I ran r2SCAN calculations in VASP on 13 point defects in crystals that contain scandium to get their change in volume per atom and distance to the site's neighbours. The table gives the results.

| crystal | crystal structure | defect | change in volume (%) | mean distance to neighbours (Å) |
|---|---|---|---|---|
| Sc4Ir7Si6 | Im-3m | Sb-doped, cell of 34 atoms | 1.8 | 2.649 |
| Y2ScGaN4 | R-3m | 12.5% Ca | 0.0 | 2.429 |
| Y3Sc4N7 | R3m | 11.1% Hf | -1.4 | 2.251 |
| ScAlO3 | R3c | Sn-doped, cell of 40 atoms | 4.0 | 2.150 |
| Sc3Al | P6_3/mmc | 16.7% Y | 4.2 | 3.196 |
| ScPtSb | half-Heusler | Au-doped, cell of 24 atoms | 1.1 | 2.810 |
| ScAl2GaO6 | Imm2 | P-doped, cell of 40 atoms | 5.0 | 2.304 |
| ScPt3 | Cu3Au type | Y-doped, cell of 32 atoms | 1.1 | 2.872 |
| ScNiSb | half-Heusler | 25% Hf | -0.3 | 2.589 |
| Sc2InN3 | I4/mmm | Al-doped, cell of 30 atoms | -1.6 | 2.173 |
| ScAl3 | Cu3Au type | 6.25% Ti | -0.6 | 2.846 |
| ScP | rock salt | Y-doped, cell of 32 atoms | 1.4 | 2.739 |
| ScInSe3 | P6_3/mmc | 16.7% Cl | -1.9 | 2.484 |

Sc3Al with 16.7% Y has the largest distance to the site's neighbours in the table, 3.196 Å, and Sn-doped ScAlO3 the smallest, 2.150 Å. There is no clear tendency linking the change in volume per atom to the distance to the site's neighbours among these crystals. Averaged over the 3 crystals that contain nitrogen, the distance to the site's neighbours is 2.284 Å. For the rest it is 2.664 Å.